We ran GLLB-SC in GPAW 26.7.0 on 7 crystals of three elements. What came out is the minimum direct gaps you see in the table. The structures weren't relaxed with the same method. That was done beforehand with PBEsol. The mean atomic mass isn't a calculated result. It follows straight from the formula.

| crystal | mean atomic mass (u) | minimum direct gap (eV) |
|---|---|---|
| K2PdC2 (P-3m1) | 42 | 3.2 |
| MgSiP2 (I-42d) | 29 | 2.4 |
| Zr3HfSe8 (P-43m) | 90 | 1.4 |
| HfTiO4 (P-4m2) | 48 | 4.5 |
| ScAlO3 (R3m) | 24 | 7.4 |
| Ti3Zn2O8 (R-3m) | 31 | 4.1 |
| ZrHfSe4 (P-4m2) | 98 | 1.0 |

For the minimum direct gap, the two ends are ScAlO3 at 7.4 eV and ZrHfSe4 at 1.0 eV. The minimum direct gap and the mean atomic mass mostly pull in opposite directions. The crystals with the larger minimum direct gap tend to have the lower mean atomic mass. The trend isn't perfect. Compare HfTiO4 with MgSiP2. Minimum direct gap: 4.5 eV and 2.4 eV. Mean atomic mass: 48 u and 29 u. So HfTiO4 has the larger minimum direct gap, but its mean atomic mass is higher. Average the minimum direct gap over the 3 crystals that contain oxygen. You get 5.3 eV. Over the rest, 2.0 eV.